Crystals that contain silver and their Fermi velocity and density of states near the Fermi level

The table lists 6 crystals that contain silver together with their Fermi velocity and density of states near the Fermi level, as calculated with revPBE in Elk. Before these calculations, we relaxed all structures with PBEsol. The mean atomic mass is not a calculated result. It follows directly from the formula.

| crystal | structure | mean atomic mass (u) | mean Fermi velocity (×10⁵ m/s) | DOS within 0.2 eV of the Fermi level (states/eV per atom) |
|---|---|---|---|---|
| CoAg | R-3m | 83.40 | 3.6 | 0.99 |
| InAg | R-3m | 111.34 | 11.8 | 0.37 |
| Al3Ag | Cu3Au type | 47.20 | 12.9 | 0.34 |
| AgSn | R-3m | 113.29 | 12.5 | 0.33 |
| AlAg | R-3m | 67.43 | 9.2 | 0.33 |
| Ag3Hg | Cu3Au type | 131.05 | 13.3 | 0.26 |

- On the whole, the density of states near the Fermi level goes down as the Fermi velocity goes up, although some crystals may not fit the trend.
- Al3Ag and AlAg go against this. The Fermi velocity of Al3Ag is higher (12.9 ×10⁵ m/s versus 9.2 ×10⁵ m/s), but its density of states near the Fermi level, 0.34 states/eV per atom, is higher than the 0.33 states/eV per atom of AlAg.
- The Fermi velocity is highest for Ag3Hg and lowest for CoAg, with values of 13.3 ×10⁵ m/s and 3.6 ×10⁵ m/s.